# Calculated ionisation energy, electron affinity and minimum direct gap of films with (11-20) faces that contain phosphorus

The table below lists the ionisation energy, electron affinity and minimum direct gap of 13 films with (11-20) faces that contain phosphorus, as I calculated them with r2SCAN in GPAW. The crystal structures come from an earlier relaxation with PBEsol.

| crystal | crystal structure | film | ionisation energy (eV) | electron affinity (eV) | minimum direct gap (eV) |
|---|---|---|---|---|---|
| AlGaPN(11-20) | P3m1 | 3.5 Å | 5.88 | 2.98 | 2.903 |
| Ga2PN(11-20) | P3m1 | 7.0 Å | 5.54 | 4.08 | 1.466 |
| AlGaInP3(11-20) | P3m1 | 7.9 Å | 5.73 | 4.09 | 1.857 |
| Ga2InAs2P(11-20) | P3m1 | 6.1 Å | 5.36 | 4.73 | 0.906 |
| AlGa2AsP2(11-20) | P3m1 | 3.9 Å | 5.87 | 3.68 | 2.369 |
| GaInP2(11-20) | R3m | 8.0 Å | 5.56 | 3.97 | 2.007 |
| AlGaSbP(11-20) | P3m1 | 4.1 Å | 5.69 | 3.85 | 1.950 |
| Al3As2P(11-20) | P3m1 | 4.0 Å | 6.03 | 3.68 | 2.553 |
| GaInSbP(11-20) | P3m1 | 6.3 Å | 5.29 | 4.40 | 1.308 |
| In2SbP(11-20) | R3m | 4.4 Å | 5.27 | 3.52 | 1.919 |
| GaInBP3(11-20) | P3m1 | 7.5 Å | 5.30 | 4.20 | 1.273 |
| AlTlAsP(11-20) | P3m1 | 10.3 Å | 5.14 | 4.28 | 1.029 |
| Al2GaAs2P(11-20) | P3m1 | 7.9 Å | 5.63 | 4.19 | 1.715 |

The electron affinity of Ga2InAs2P(11-20), 4.73 eV, is the largest in the table, and that of AlGaPN(11-20), 2.98 eV, is the smallest. Crystals with a larger electron affinity mostly have a smaller minimum direct gap. I note GaInP2(11-20) and In2SbP(11-20) as one departure from the rule. The electron affinity of GaInP2(11-20) (3.97 eV) is larger than that of In2SbP(11-20) (3.52 eV), and still its minimum direct gap, 2.007 eV, is larger than 1.919 eV.